Shear modulus, elastic constant C33 and bulk modulus of crystals of space group P-6m2 that contain sulfur

The following table summarizes the shear modulus, elastic constant C33 and bulk modulus of 11 crystals of space group P-6m2 that contain sulfur, as calculated with UPET 0.3.1 at the PET-MAD-S 1.6 level.

```
crystal     shear modulus (GPa)  C33 (GPa)  bulk modulus (GPa)
V2SeS                     94.98        307               136.9
Nb2SeS                    85.49        282               146.5
Ta2SeS                    54.77        232               154.3
Y2Nb2SeSN4                51.45        246               154.2
Ba2Li2CS                  22.17         61                39.7
LiScSeS                   17.18        161                57.2
Ba2Na2CS                  13.81         54                34.4
Y2MgGeS6                  13.79         75                62.5
Ba2Cu2CS                  13.13        117                58.2
ScZn2S3F                  13.12        191               109.5
Ba2Ag2CS                  12.26         27                36.0
```

Among the crystals considered, V2SeS has the highest elastic constant C33, at 307 GPa, while the lowest elastic constant C33, 27 GPa, is obtained for Ba2Ag2CS. A higher bulk modulus is generally accompanied by a higher elastic constant C33, although the trend is not strict. A deviation is observed for Ta2SeS compared with V2SeS. Its bulk modulus is higher (154.3 GPa against 136.9 GPa), but its elastic constant C33 (232 GPa) is lower than that of V2SeS (307 GPa). An additional counterexample is provided by Y2MgGeS6 relative to LiScSeS. The higher bulk modulus is found for Y2MgGeS6 (62.5 GPa, as opposed to 57.2 GPa), while the elastic constant C33 of Y2MgGeS6, at 75 GPa, is lower than that of LiScSeS at 161 GPa. A mean elastic constant C33 of 246 GPa is obtained for the 5 crystals that contain selenium, and one of 88 GPa for the remaining crystals.